For 12 crystals of space group P4/mmm, the mean nearest-neighbour distance, net spin moment per atom and formation energy were calculated with PBEsol in VASP 6.6.1. The results follow.

```
crystal     mean nearest-neighbour distance (Å)  net moment per atom (μB)  formation energy (eV/atom)
Mn6ZnAlC2                                  2.04                       0.9                       -0.15
Nd2TiZnO6                                  2.06                       0.6                       -2.83
La2ScFeO6                                  2.08                       0.2                       -2.95
BaCaRu2O6                                  2.11                       0.3                       -1.83
CoSi                                       2.39                       0.2                       -0.54
AlGaFe2Co4                                 2.44                       1.2                       -0.30
MnZn2                                      2.51                       0.9                        0.25
Mn3Zn4W                                    2.56                       1.2                        0.22
CoNi2Pt3                                   2.61                       0.7                       -0.09
Mn3Zn5Ag2                                  2.63                       0.8                        0.03
MnFePd6                                    2.70                       1.1                       -0.14
VAl2Ge                                     2.71                       0.3                       -0.04
```

A higher formation energy generally goes with a larger mean nearest-neighbour distance. The trend does not hold for MnZn2 against MnFePd6. Although MnZn2 has a higher formation energy, 0.25 eV/atom compared with -0.14 eV/atom, its mean nearest-neighbour distance of 2.51 Å is smaller than the 2.70 Å of MnFePd6. No crystal in the table exceeds the mean nearest-neighbour distance of VAl2Ge, which is 2.71 Å. None falls below that of Mn6ZnAlC2, which is 2.04 Å.